## Calculated elastic constant C12, elastic constant C11 and longitudinal speed of sound of crystals of space group P-6m2

The following table gives the elastic constant C12, elastic constant C11 and longitudinal speed of sound of 17 crystals of space group P-6m2, as calculated in UPET 0.3.1 with PET-OMat-S.

```
crystal      C12 (GPa)  C11 (GPa)  longitudinal speed of sound (km/s)
Ta4WN5             200     632.81                                6.41
V5W2N7             181     645.94                                8.31
TiTa8AlC6          150     410.61                                5.47
ZnCo4Pb            141     206.06                                4.00
CoNi4Pd5           140     262.39                                4.97
Co3Cu              139     294.43                                5.51
Co4WMo             130     373.41                                5.46
TaNi6Si3Ge3        117     233.32                                5.61
TiAgPt2            107     189.23                                3.72
ZrMn6Al3As3         95     284.87                                6.35
Al2NiAgSn2          86      98.97                                3.48
Fe2TeSe             76     110.76                                3.35
GaAg6Sn             72      88.40                                3.06
ZrHfInC             65     239.61                                4.94
ScZnSi              64     199.96                                5.47
RbAl6Au4            56     119.91                                3.93
Mn2PbSb             47      86.02                                3.34
```

In most cases, a higher elastic constant C11 goes together with a higher longitudinal speed of sound. Comparing Co4WMo with TaNi6Si3Ge3 shows an exception. The elastic constant C11 of Co4WMo is higher (373.41 GPa against 233.32 GPa), while its longitudinal speed of sound is lower (5.46 km/s against 5.61 km/s).